**Crystals of space group Cm compared by effective electron mass, minimum direct gap and density**

Here are 9 crystals of space group Cm. Their effective electron mass, minimum direct gap and density were calculated with PBEsol in the unnamed plane-wave code. The mean atomic mass is not a computed result, it follows from the formula.

```
crystal    electron mass (mₑ)  minimum direct gap (eV)  density (g/cm³)  mean atomic mass (u)
Mg5SnO6                  0.58                      2.2            3.554                  28.0
Sc2Pb2Te5                0.69                      1.0            6.686                 126.9
La5YO9                   1.31                      3.9            6.612                  61.8
La5ScO9                  1.86                      3.8            6.311                  58.9
Si5SnC6                  0.30                      1.2            4.098                  27.6
NbVO5                    1.28                      2.0            4.093                  32.0
TaVMoO8                  1.12                      1.5            5.195                  41.4
La5LuO9                  1.54                      3.9            7.260                  67.6
Ge2Bi2Te5                0.16                      0.3            7.074                 133.5
```

The effective electron mass ranges from 0.16 mₑ for Ge2Bi2Te5 to 1.86 mₑ for La5ScO9. A larger effective electron mass usually goes with a larger minimum direct gap. TaVMoO8 and Mg5SnO6 go against this: TaVMoO8 has the larger effective electron mass (1.12 mₑ vs 0.58 mₑ), yet its minimum direct gap is smaller (1.5 eV vs 2.2 eV). The 6 crystals that contain oxygen have a mean effective electron mass of 1.28 mₑ, the others 0.38 mₑ.